Here we look at 8 crystals that contain nickel. Their mean nearest-neighbour distance, density and Fermi velocity were calculated with PBEsol, using SIESTA, and are collected in the table. Unlike the other columns, the mean atomic mass comes straight from the formula and not from the calculations.

```
crystal     structure  mean nearest-neighbour distance (Å)  density (g/cm³)  mean Fermi velocity (×10⁵ m/s)  mean atomic mass (u)
NiN       zinc blende                               1.8511            6.181                             4.9                    36
Al2Ni    antifluorite                               2.4482            4.140                             8.9                    38
Co2NiCu          Pmm2                               2.4493            9.356                             2.6                    60
Ni3Pd      Cu3Au type                               2.5354           10.176                             2.6                    71
NiPd           P4/mmm                               2.5907           10.873                             2.7                    83
Al2NiAg       Heusler                               2.6183            6.626                            10.5                    55
NiAgSn2         P-3m1                               2.6298            8.579                             7.8                   101
ZrNi2Sn       Heusler                               2.6987            8.981                             3.7                    82
```

Here the Fermi velocity and the density tend to move in opposite directions. Check NiPd and Co2NiCu for yourself. NiPd has the higher Fermi velocity (2.7 ×10⁵ m/s, against 2.6 ×10⁵ m/s for Co2NiCu), yet its density (10.873 g/cm³) is higher than that of Co2NiCu (9.356 g/cm³).